## Data for crystals that contain lithium: volume per atom and density

For 14 crystals that contain lithium, the volume per atom and density were calculated with r2SCAN, using VASP 6.6.1. The values are given in the table below.

| crystal | structure | volume per atom (Å³) | density (g/cm³) |
|---|---|---|---|
| LiBiTe2 | R-3m | 29.788 | 6.6 |
| LiLaBi2 | P4/nmm | 28.705 | 8.2 |
| Li8Te3O | Pm-3m | 18.661 | 3.4 |
| Li4Se3S | P3m1 | 18.564 | 3.3 |
| Li2BrCl | R-3m | 18.412 | 2.9 |
| Li2InAg | F-43m | 17.549 | 5.6 |
| Li7Sn2 | Cmmm | 17.507 | 3.0 |
| LiAuPd2 | Heusler | 15.264 | 11.3 |
| NaLiTa2O6 | P4/mmm | 12.252 | 6.6 |
| Li2NbBiO6 | P4/m | 12.037 | 5.7 |
| LiC | Immm | 11.599 | 1.4 |
| LiLaRu2O6 | Imm2 | 11.400 | 6.5 |
| LiNbN2 | R-3m | 10.373 | 5.1 |
| LiMoO2 | R-3m | 8.914 | 6.3 |

The volume per atom ranges from 8.914 Å³ for LiMoO2 to 29.788 Å³ for LiBiTe2. The values of the density and of the volume per atom show no evident relation to each other in this table. Mean atomic mass in u, divided by volume per atom in Å³, gives the density once the factor 1.6605 is applied for conversion to g/cm³. A mean volume per atom of 23.510 Å³ is found for the 3 crystals that contain bismuth, compared with 14.590 Å³ for the rest. For LiBiTe2 and LiLaRu2O6, the density is almost equal (6.6 g/cm³ and 6.5 g/cm³), while the volume per atom is clearly not (29.788 Å³ and 11.400 Å³).